# Calculated minimum direct gaps of crystals that contain silicon

The following table gives minimum direct gaps for 19 crystals that contain silicon. These are calculated values, obtained with ABINIT at the LDA level. Before these calculations, all structures had been relaxed using PBEsol. The mean atomic mass is not a calculated result: it follows directly from the chemical formula.

| crystal | mean atomic mass (u) | minimum direct gap (eV) |
|---|---|---|
| SiO2 (P3_221) | 20.03 | 5.9 |
| SiO2 (P4_12_12) | 20.03 | 5.4 |
| NaScSi2O6 (C2/c) | 22.01 | 5.2 |
| ZrHfSi2O8 (I-4m2) | 37.82 | 5.1 |
| Sc2HfSiO7 (Cm) | 37.13 | 4.6 |
| Sc2SiGeO7 (Cm) | 27.51 | 4.6 |
| Si5GeC6 (P3m1) | 23.76 | 3.1 |
| Si3Ge2SnN8 (C2) | 32.88 | 2.5 |
| Si5GeN8 (R-3m) | 23.22 | 2.4 |
| Zr2TiSiO8 (Cmm2) | 32.20 | 2.1 |
| SnSiO4 (Cmmm) | 35.13 | 2.1 |
| TiSiSn2O8 (Cmm2) | 36.78 | 2.0 |
| TiPtSi (half-Heusler) | 90.34 | 1.7 |
| Zr3Si3N8 (R-3m) | 33.57 | 1.4 |
| TiSi5C6 (P3m1) | 21.70 | 1.2 |
| HfSi5C6 (P3m1) | 32.58 | 1.1 |
| TiSiO4 (Cmmm) | 23.32 | 1.0 |
| ZrSi5C6 (P3m1) | 25.31 | 0.7 |
| Sc2ZnSiO6 (P-6m2) | 27.94 | 0.7 |

In this table there is no clear relationship between minimum direct gap and mean atomic mass. For the 11 entries that contain oxygen, the mean minimum direct gap is 3.5 eV. The remaining entries have a mean of 1.8 eV.